Results for point defects in crystals that contain tungsten: gap between filled and empty levels and outward shift of the neighbours

This table holds calculated values of the gap between filled and empty levels and outward shift of the neighbours for 10 point defects in crystals that contain tungsten, obtained with GFN1-xTB in tblite 0.8.0.

```
crystal    crystal structure                                               defect  gap between filled and empty levels (eV)  mean outward shift of neighbours (Å)
WMoSe4                  Pmma  Se vacancy (next to 1 Mo and 2 W), cell of 23 atoms                                       0.4                                −0.111
W3MoSe4S4               Pmm2  Se vacancy (next to 1 Mo and 2 W), cell of 23 atoms                                       0.6                                −0.091
WMoSe2S2                P3m1  Mo vacancy (next to 3 S and 3 Se), cell of 35 atoms                                       0.0                                −0.077
WSeS                   P-3m1                         Se vacancy, cell of 23 atoms                                       0.2                                −0.073
W3MoS8                  Imm2            S vacancy (site 1 of 4), cell of 23 atoms                                       0.3                                −0.060
WMoS4                      –            W-on-Mo antisite, sheet, cell of 36 atoms                                       1.7                                −0.030
W4Se5S3                 P3m1            W vacancy (site 2 of 4), cell of 35 atoms                                       0.0                                −0.024
W2SeS3                  P3m1     Se-on-W antisite (next to 6 S), cell of 24 atoms                                       0.3                                 0.010
WMoSeS3                 P3m1                          W vacancy, cell of 23 atoms                                       0.0                                 0.038
WSe2                       –            Se-on-W antisite, sheet, cell of 36 atoms                                       0.4                                 0.062
```

We find no clear connection between the outward shift of the neighbours and the gap between filled and empty levels of these crystals.